Listed below are 10 crystals that contain cadmium with their elastic constant C44, elastic constant C12, elastic constant C13 and elastic constant C33, calculated in LAMMPS 22 Jul 2025 at the Stillinger-Weber level.

| crystal | structure | C44 (GPa) | C12 (GPa) | C13 (GPa) | C33 (GPa) |
|---|---|---|---|---|---|
| Cd5Te4Se | I-4m2 | 25.3 | 25.02 | 33.39 | 67.3 |
| Cd8Te3Se4S | P3m1 | 24.9 | 32.60 | 29.21 | 91.5 |
| Cd2Hg2Te3Se | P3m1 | 16.2 | 33.70 | 29.87 | 72.5 |
| Cd4HgSe5 | R3m | 25.8 | 34.28 | 31.23 | 97.0 |
| Cd2SeS | P3m1 | 33.3 | 34.47 | 30.08 | 111.5 |
| ZnCd3SeS3 | P3m1 | 36.5 | 38.41 | 34.70 | 125.6 |
| Cd3Hg4Se3S4 | R3m | 24.6 | 40.55 | 38.08 | 103.0 |
| Zn4CdSe3S2 | R3m | 32.4 | 46.59 | 46.50 | 129.5 |
| Zn3CdSe2S2 | R3m | 30.1 | 48.50 | 48.47 | 126.7 |
| CdZnS2 | R3m | 32.3 | 51.79 | 48.93 | 135.3 |

The elastic constant C33 ranges from 67.3 GPa for Cd5Te4Se to 135.3 GPa for CdZnS2. The elastic constant C33 and the elastic constant C12 tend to rise together: where the elastic constant C33 is higher, the elastic constant C12 is mostly higher as well. The tendency does not hold for Cd8Te3Se4S compared with Cd2Hg2Te3Se. Although the elastic constant C33 of Cd8Te3Se4S is higher, at 91.5 GPa against 72.5 GPa, its elastic constant C12 of 32.60 GPa is lower than the 33.70 GPa of Cd2Hg2Te3Se.